I ran LDA calculations in SIESTA 5.4.2 for 13 films that contain silicon, and the table collects the resulting electron affinity, minimum direct gap and ionisation energy. All structures were first relaxed with PBEsol, and the calculations start from those.

| crystal | crystal structure | film | electron affinity (eV) | minimum direct gap (eV) | ionisation energy (eV) |
|---|---|---|---|---|---|
| TiSiC2(11-20) | R3m | 7.9 Å | 3.6 | 0.8 | 4.239 |
| Si3Ge2Sn(100) | Imm2 | 6.0 Å, H-capped | 3.5 | 1.1 | 4.591 |
| SiGe3(10-11) | R-3m | 10.3 Å, H-capped | 3.7 | 0.9 | 4.597 |
| Mg2SiSnN4(100) | I-4 | 4.7 Å | 3.7 | 1.0 | 4.605 |
| Si3Sn(11-20) | P3m1 | 8.0 Å, H-capped | 3.3 | 1.9 | 4.842 |
| SiGeP2(010) | Cm | 6.9 Å | 4.8 | 0.5 | 5.079 |
| SiGe(001) | C2/c | 5.6 Å, H-capped | 3.3 | 2.2 | 5.393 |
| Si2GeSn(11-20) | P3m1 | 4.1 Å, H-capped | 2.8 | 3.0 | 5.561 |
| ZnSiN2(11-20) | R3m | 7.6 Å | 4.4 | 1.3 | 5.697 |
| Y2Si2O7(110) | C2/m | 10.7 Å | 2.2 | 4.3 | 6.521 |
| In2Si2O7(110) | C2/m | 5.2 Å | 5.6 | 2.0 | 7.524 |
| HfSiO4(110) | I4_1/amd | 11.6 Å | 3.7 | 4.5 | 8.142 |
| SiO2(0001) | P3_121 | 9.1 Å | 5.0 | 3.7 | 8.662 |

If I sort the table by minimum direct gap, HfSiO4(110) comes out on top at 4.5 eV and SiGeP2(010) at the bottom at 0.5 eV. Crystals with a higher ionisation energy mostly turn out to have a larger minimum direct gap as well.

The rule does not hold for SiGeP2(010) compared with Si3Ge2Sn(100). Its ionisation energy is higher (5.079 eV versus 4.591 eV), but its minimum direct gap is smaller (0.5 eV versus 1.1 eV). I found another exception in ZnSiN2(11-20) and SiGe(001). Although ZnSiN2(11-20) has the higher ionisation energy of the two, 5.697 eV versus 5.393 eV, its minimum direct gap is smaller: 1.3 eV against 2.2 eV for SiGe(001). Splitting the table in two, I get a mean minimum direct gap of 3.6 eV for the 4 crystals that contain oxygen and of 1.4 eV for the rest.